Calculated outward shift of the neighbours and maximum shift of a host atom for point defects in crystals that contain arsenic

The table below lists the outward shift of the neighbours and maximum shift of a host atom of 11 point defects in crystals that contain arsenic, calculated with PBEsol in VASP 6.6.1.

| crystal | crystal structure | defect | mean outward shift of neighbours (Å) | max. shift of a host atom (Å) |
|---|---|---|---|---|
| K4Na4AsPCl2 | Pm | Na vacancy (next to 3 Cl and 1 P), cell of 23 atoms | 0.31 | 0.391 |
| Al6SbAs5 | P31m | Al-on-As antisite (site 1 of 2), cell of 36 atoms | 0.09 | 0.139 |
| Al4BSbAs4 | Imm2 | As vacancy (site 4 of 4), cell of 29 atoms | 0.08 | 0.646 |
| Re3As2S3 | P-62m | Re vacancy, cell of 23 atoms | 0.02 | 0.106 |
| AlGa2Sb2As | P3m1 | Al-on-As antisite, cell of 24 atoms | -0.01 | 0.067 |
| AlGa2As2P | Imm2 | P-on-As antisite, cell of 30 atoms | -0.07 | 0.068 |
| Ga3Sb2As | I-4m2 | As-on-Sb antisite, cell of 30 atoms | -0.14 | 0.150 |
| Al4B2Sb3As3 | P3m1 | As-on-Sb antisite (next to 3 Al and 1 B), cell of 36 atoms | -0.16 | 0.163 |
| SrFe2As2 | I4/mmm | Fe vacancy, cell of 24 atoms | -0.17 | 0.184 |
| Al6Sb3As2P | P3m1 | Sb vacancy (site 2 of 3), cell of 47 atoms | -0.34 | 0.475 |
| Ga2In2As3P | P3m1 | In vacancy (next to 4 As), cell of 31 atoms | -0.39 | 0.431 |

Comparing the columns for maximum shift of a host atom and outward shift of the neighbours reveals no consistent trend. The crystals the As vacancy in Al4BSbAs4 and the Al-on-As antisite in AlGa2Sb2As mark the two ends of the range in maximum shift of a host atom, with 0.646 Å and 0.067 Å, respectively.